**Crystals of space group P2_1 that contain oxygen compared by lattice parameter a and effective electron mass**

For each of 8 crystals of space group P2_1 that contain oxygen the table gives lattice parameter a and effective electron mass from PBE calculations run in GPAW.

```json
[
  {"crystal": "SiCO4", "a (Å)": 4.43, "electron mass (mₑ)": 1.067},
  {"crystal": "CsAsH2O4", "a (Å)": 5.11, "electron mass (mₑ)": 0.574},
  {"crystal": "ZrHfO4", "a (Å)": 5.08, "electron mass (mₑ)": 1.519},
  {"crystal": "CsSbH2O4", "a (Å)": 5.17, "electron mass (mₑ)": 0.616},
  {"crystal": "Hf2S3O", "a (Å)": 5.84, "electron mass (mₑ)": 0.881},
  {"crystal": "SiGeN2O", "a (Å)": 5.43, "electron mass (mₑ)": 0.423},
  {"crystal": "YNbO4", "a (Å)": 5.23, "electron mass (mₑ)": 2.042},
  {"crystal": "SiGeO4", "a (Å)": 5.03, "electron mass (mₑ)": 0.590}
]
```

The lattice parameter a is largest for Hf2S3O (5.84 Å) and smallest for SiCO4 (4.43 Å). A plot of effective electron mass against lattice parameter a for these crystals would show scatter rather than a trend. With almost equal lattice parameters a, 5.11 Å for CsAsH2O4 and 5.08 Å for ZrHfO4, the two crystals still differ clearly in effective electron mass: 0.574 mₑ against 1.519 mₑ.